**Table of volume per atom and bulk modulus for crystals of space group P1**

This entry gives volume per atom and bulk modulus for 11 crystals of space group P1. The values come from SevenNet-l3i5+D3(BJ) calculations in SevenNet 0.13.0.

\begin{tabular}{lrr}
\hline
crystal & volume per atom (Å³) & bulk modulus (GPa) \\
\hline
YTaBr7F & 31.48 & 12.23 \\
YTaBr7Cl & 32.07 & 12.19 \\
YTaIBr7 & 33.40 & 11.76 \\
Si2Sb2Te3S3 & 26.92 & 24.20 \\
ZrHfSi2N4O2 & 14.12 & 99.97 \\
Mg4Si3GeN8 & 10.89 & 171.71 \\
AlGa10InAs2P10 & 21.29 & 69.01 \\
HfSi2PbN4O2 & 14.23 & 92.15 \\
ZrSi4GeN8 & 10.74 & 184.97 \\
Ge3SnSe4S4 & 25.65 & 17.65 \\
GeSnSe2S2 & 26.31 & 13.34 \\
\hline
\end{tabular}

- ZrSi4GeN8 has the highest bulk modulus in the table, 184.97 GPa. YTaIBr7 has the lowest bulk modulus, 11.76 GPa.
- There is a tendency here. Crystals with a higher bulk modulus usually have a smaller volume per atom.
- Si2Sb2Te3S3 goes against this: its bulk modulus is higher than that of Ge3SnSe4S4 (24.20 GPa against 17.65 GPa), yet its volume per atom is larger (26.92 Å³ against 25.65 Å³).
- The 4 crystals that contain nitrogen have a mean bulk modulus of 137.20 GPa. The others have a mean bulk modulus of 22.91 GPa.

Not every crystal here is known to be makeable. Some are only hypothetical.